For 9 crystals of space group R3m, the minimum direct gap, effective electron mass and effective hole mass were calculated with AK13 in VASP 6.6.1 and collected in the table below. Before these calculations, all structures had been relaxed using r2SCAN.

```json
[
  {"crystal": "AlGa3InSb5", "minimum direct gap (eV)": 0.377, "electron mass (mₑ)": 0.04, "hole mass (mₑ)": 0.114},
  {"crystal": "AlGaIn2Sb4", "minimum direct gap (eV)": 0.348, "electron mass (mₑ)": 0.05, "hole mass (mₑ)": 0.095},
  {"crystal": "AlGa3InAs5", "minimum direct gap (eV)": 0.958, "electron mass (mₑ)": 0.09, "hole mass (mₑ)": 0.243},
  {"crystal": "ZnAlSbTe", "minimum direct gap (eV)": 2.139, "electron mass (mₑ)": 0.21, "hole mass (mₑ)": 0.269},
  {"crystal": "AlGa3InN5", "minimum direct gap (eV)": 1.468, "electron mass (mₑ)": 0.22, "hole mass (mₑ)": 0.686},
  {"crystal": "AlGa3InP5", "minimum direct gap (eV)": 2.043, "electron mass (mₑ)": 0.23, "hole mass (mₑ)": 0.424},
  {"crystal": "B7Sb2As2P3", "minimum direct gap (eV)": 1.568, "electron mass (mₑ)": 0.38, "hole mass (mₑ)": 0.370},
  {"crystal": "SiC", "minimum direct gap (eV)": 4.006, "electron mass (mₑ)": 0.39, "hole mass (mₑ)": 0.652},
  {"crystal": "Al7Sb2As2P3", "minimum direct gap (eV)": 1.555, "electron mass (mₑ)": 0.48, "hole mass (mₑ)": 0.371}
]
```

Crystals with a larger effective electron mass tended to have a larger minimum direct gap as well. An exception was Al7Sb2As2P3: its effective electron mass of 0.48 mₑ was larger than the 0.21 mₑ of ZnAlSbTe, yet its minimum direct gap, 1.555 eV, was smaller than that of ZnAlSbTe, 2.139 eV. SiC showed the largest minimum direct gap in the table (4.006 eV), while the smallest minimum direct gap, 0.348 eV, was found for AlGaIn2Sb4.